### Crystals of space group R-3c: minimum direct gaps

12 crystals of space group R-3c. Columns: minimum direct gaps. Values calculated with GLLB-SC, run in GPAW. Geometry from a prior relaxation with PBEsol. Mean atomic mass is not a calculated result. It follows from the formula.

| crystal | minimum direct gap (eV) | mean atomic mass (u) |
|---|---|---|
| AlBO3 | 10.087 | 17.16 |
| ScF3 | 11.124 | 25.49 |
| GaBO3 | 6.746 | 25.71 |
| Al2Se3 | 3.034 | 58.18 |
| InBO3 | 5.742 | 34.73 |
| ZnCO3 | 7.156 | 25.08 |
| LiAsO3 | 4.987 | 25.97 |
| Sc2O3 | 7.656 | 27.58 |
| AgNO3 | 3.292 | 33.97 |
| LiNO3 | 5.812 | 13.79 |
| YAlO3 | 8.604 | 32.78 |
| In2S3 | 1.898 | 65.16 |

Of all entries, ScF3 has the largest minimum direct gap and In2S3 the smallest (11.124 eV and 1.898 eV). Crystals with a larger minimum direct gap mostly have a lower mean atomic mass.

Exception: YAlO3 has the larger minimum direct gap (8.604 eV vs 5.812 eV for LiNO3), but its mean atomic mass is higher (32.78 u vs 13.79 u). Another exception: the minimum direct gap of Sc2O3 is larger than that of GaBO3 (7.656 eV vs. 6.746 eV), yet the mean atomic mass of Sc2O3 is higher (27.58 u vs. 25.71 u). Down the group, minimum direct gap falls at each step: AlBO3 10.087 eV, GaBO3 6.746 eV, InBO3 5.742 eV. Pair InBO3/LiNO3. Minimum direct gap: 5.742 eV/5.812 eV, nearly equal. Mean atomic mass: 34.73 u/13.79 u, clearly apart.